## Maximum gap near the Fermi level and maximum atomic spin moment calculated for point defects in crystals that contain oxygen

The maximum gap near the Fermi level and maximum atomic spin moment of 8 point defects in crystals that contain oxygen are listed in the table below. All values were calculated at the r2SCAN level with VASP. The structures used here were obtained from a preceding relaxation with PBEsol.

```
crystal    crystal structure                                      defect  max. gap near the Fermi level (eV)  max. spin moment of an atom (μB)
ZrHfTi2O8                 P2  Ti vacancy (site 2 of 2), cell of 23 atoms                               2.343                               0.6
AlGa3O6                   Cm                                    16.7% Zn                               3.225                               0.2
Zn2SiO4                I-42d                Zn vacancy, cell of 27 atoms                               3.492                               0.2
LiNbO3                   R3c                Nb vacancy, cell of 39 atoms                               1.717                               0.9
Cd2Sb2O7               Fd-3m                Sb vacancy, cell of 43 atoms                               0.479                               0.8
HfTi3O8                   P2                                     12.5% F                               3.067                               0.5
Hf3TiO8                P-43m                Hf vacancy, cell of 23 atoms                               3.069                               0.5
TiO2                P4_2/mnm                Ti vacancy, cell of 23 atoms                               1.862                               0.7
```

The largest maximum gap near the Fermi level in the table is found for the Zn vacancy in Zn2SiO4 (3.492 eV), and the smallest for the Sb vacancy in Cd2Sb2O7 (0.479 eV). A larger maximum gap near the Fermi level is generally accompanied by a smaller maximum atomic spin moment, although the trend is not strict. This tendency does not hold for the Nb vacancy in LiNbO3 and the Sb vacancy in Cd2Sb2O7. Although the Nb vacancy in LiNbO3 has the larger maximum gap near the Fermi level of the two (1.717 eV against 0.479 eV), its maximum atomic spin moment, 0.9 μB, is larger than that of the Sb vacancy in Cd2Sb2O7, 0.8 μB.